## Mean nearest-neighbour distance and density results for crystals of two elements

The following mean nearest-neighbour distance and density values were obtained from VASP 6.6.1 calculations with r2SCAN-L. The set comprised 8 crystals of two elements. The mean atomic mass listed was obtained from the formula of each crystal.

| crystal | mean atomic mass (u) | mean nearest-neighbour distance (Å) | density (g/cm³) |
|---|---|---|---|
| GeO2 (P3_121) | 34.88 | 1.75 | 4.30 |
| MgSe (R3m) | 51.64 | 2.56 | 3.31 |
| MgO (rock salt) | 20.15 | 2.10 | 3.63 |
| SiC (wurtzite) | 20.05 | 1.88 | 3.22 |
| VGe (P2_13) | 61.79 | 2.45 | 7.16 |
| SiC (P-3m1) | 20.05 | 1.83 | 3.13 |
| RuW (Cmmm) | 142.45 | 2.64 | 15.74 |
| AlTe (rock salt) | 77.29 | 2.92 | 5.18 |

The largest mean nearest-neighbour distance in the table belonged to AlTe, at 2.92 Å, and the smallest to GeO2, at 1.75 Å. As a rule, where the mean nearest-neighbour distance was larger, the mean atomic mass was higher too. SiC (wurtzite) and GeO2 went against this trend. SiC (wurtzite) had the larger mean nearest-neighbour distance of the two (1.88 Å against 1.75 Å), yet its mean atomic mass was lower: 20.05 u against 34.88 u.